PET-OMat-S calculations with UPET 0.3.1 were performed for 10 crystals that contain bromine, and the resulting Young's modulus, bulk modulus, mean nearest-neighbour distance and maximum zone-centre phonon frequency without LO shift are given in the table.

```
crystal,Young's modulus (GPa),bulk modulus (GPa),mean nearest-neighbour distance (Å),"max. phonon at Γ, no LO shift (cm⁻¹)"
Cs2Ag2IBr5 (Fmm2),10.71,10.91,2.88,209.53
Cs2Pb2I3Br3 (Pmmm),18.64,16.94,3.32,109.21
CsPbBr3 (cubic perovskite),20.84,18.39,3.25,77.29
CsRbSn2Br6 (P4/mmm),21.02,19.15,3.18,144.22
Cs2Ge2I3Br3 (Pmmm),27.00,20.42,3.11,126.24
Mg2AsBr (R3m),23.55,21.28,2.58,332.48
Li4BrCl3 (C2/m),45.59,28.81,2.56,380.26
Ag2As2PBr (Pmn2_1),22.58,36.42,2.48,301.70
ZrBrCl (P4/nmm),90.80,50.66,2.85,223.68
Ni2SbBr (P-4m2),36.65,53.62,2.46,256.10
```

Crystals with a larger mean nearest-neighbour distance tend to show a lower maximum zone-centre phonon frequency without LO shift. An exception is provided by Mg2AsBr and Ni2SbBr: Mg2AsBr has the larger mean nearest-neighbour distance (2.58 Å against 2.46 Å), yet its maximum zone-centre phonon frequency without LO shift is higher (332.48 cm⁻¹ against 256.10 cm⁻¹). The maximum zone-centre phonon frequencies without LO shift range from 77.29 cm⁻¹ for CsPbBr3 to 380.26 cm⁻¹ for Li4BrCl3.